Calculated values of the electronic permittivity, static permittivity and volume per atom for 16 crystals that contain phosphorus are collected in the table. The calculations used r2SCAN+D3(BJ)-ATM in the unnamed code.

| crystal | structure | electronic relative permittivity | static relative permittivity | volume per atom (Å³) |
|---|---|---|---|---|
| ZrHfP2I2 | Pm | 9.4 | 16.6 | 27.91 |
| Ga2SbP | I-42d | 12.1 | 13.8 | 23.84 |
| Ga2AsP | I-42d | 10.2 | 12.2 | 21.21 |
| CdSiP2 | I-42d | 9.6 | 12.0 | 21.00 |
| Ga3AsP2 | Imm2 | 9.9 | 11.9 | 20.81 |
| AlGa2As2P | P3m1 | 9.6 | 11.6 | 21.72 |
| Ca2PH3O6 | P-62m | 3.0 | 11.5 | 10.29 |
| GaP | zinc blende | 9.3 | 11.3 | 20.04 |
| Mg2SiGeP4 | I-4 | 8.1 | 10.3 | 21.20 |
| MgSiP2 | I-42d | 7.7 | 10.0 | 20.62 |
| Al2AsP | Pmn2_1 | 7.7 | 9.8 | 21.46 |
| Al3AsP2 | Imm2 | 7.6 | 9.7 | 21.08 |
| AlP | wurtzite | 7.4 | 9.5 | 20.36 |
| AlP | zinc blende | 7.3 | 9.4 | 20.35 |
| B2AsP | P-4m2 | 9.1 | 9.1 | 12.52 |
| BP | zinc blende | 8.7 | 8.8 | 11.57 |

On the whole, the static permittivity is higher where the electronic permittivity is higher. Compare B2AsP with Ca2PH3O6. The electronic permittivity of B2AsP is higher (9.1 against 3.0), while its static permittivity is lower (9.1 against 11.5). The series BP 8.7, AlP (zinc blende) 7.3, GaP 9.3 replaces one element by the next in its group, yet the electronic permittivity rises at some steps and falls at others. A mean electronic permittivity of 10.2 is found for the 5 crystals that contain gallium, and one of 7.8 for the others. For the electronic permittivity, the extremes are Ga2SbP at 12.1 and Ca2PH3O6 at 3.0.